You'll find 6 crystals of space group Pc listed below together with their band gap, lattice parameter a and formation energy, each calculated with r2SCAN+rVV10 using VASP 6.6.1.

```
crystal    band gap (eV)   a (Å)  formation energy (eV/atom)
Li2MnSnS4           1.80  6.4192                      -1.131
Li2MgSnS4           3.04  6.4239                      -1.270
Ga4As3P             1.30  6.8508                      -0.450
GeSnSeS             1.03  7.7294                      -0.385
Al4As3P             1.71  6.8743                      -0.635
Li2ZnSnS4           2.72  6.3654                      -1.098
```

Broadly, the larger the band gap, the lower the formation energy, though the rule is not strict. There are exceptions, such as Li2ZnSnS4 compared with Li2MnSnS4. The band gap is larger for Li2ZnSnS4, at 2.72 eV rather than 1.80 eV, and yet the formation energy is higher, at -1.098 eV/atom rather than -1.131 eV/atom.